The table lists elastic constant C44, volume per atom, elastic constant C33 and elastic constant C13 for 9 crystals of space group P3m1 that contain selenium, calculated with LDA in the unnamed code.

| crystal | C44 (GPa) | volume per atom (Å³) | C33 (GPa) | C13 (GPa) |
|---|---|---|---|---|
| Mg3Zn2CdSe6 | 15 | 24.331 | 97.38 | 40.1 |
| Zn5CdSe6 | 22 | 22.441 | 131.13 | 42.3 |
| Cd6TeSe3S2 | 13 | 26.886 | 91.24 | 42.4 |
| Mg4ZnCdSe6 | 14 | 24.970 | 87.06 | 39.1 |
| Mg6TeSe3S2 | 13 | 25.133 | 71.03 | 38.1 |
| Mg5CdSe6 | 14 | 25.611 | 75.36 | 38.2 |
| MgZn4CdSe6 | 17 | 23.039 | 121.24 | 41.5 |
| Hg6TeSe3S2 | 12 | 27.582 | 90.57 | 42.4 |
| Zn6TeSe3S2 | 25 | 21.404 | 138.88 | 42.2 |

The elastic constant C44 tends to fall as the volume per atom rises, with some exceptions. Not every pair follows this. For Mg5CdSe6 the volume per atom is 25.611 Å³, for Mg6TeSe3S2 it is 25.133 Å³, yet the elastic constant C44 of Mg5CdSe6, at 14 GPa, is higher than the 13 GPa of Mg6TeSe3S2. The mean volume per atom is 23.237 Å³ among the 5 crystals that contain zinc and 26.303 Å³ among the rest. Of all entries, Hg6TeSe3S2 has the largest volume per atom at 27.582 Å³, while Zn6TeSe3S2 has the smallest at 21.404 Å³. Densities here are likely slightly high, since LDA usually underestimates volumes a little.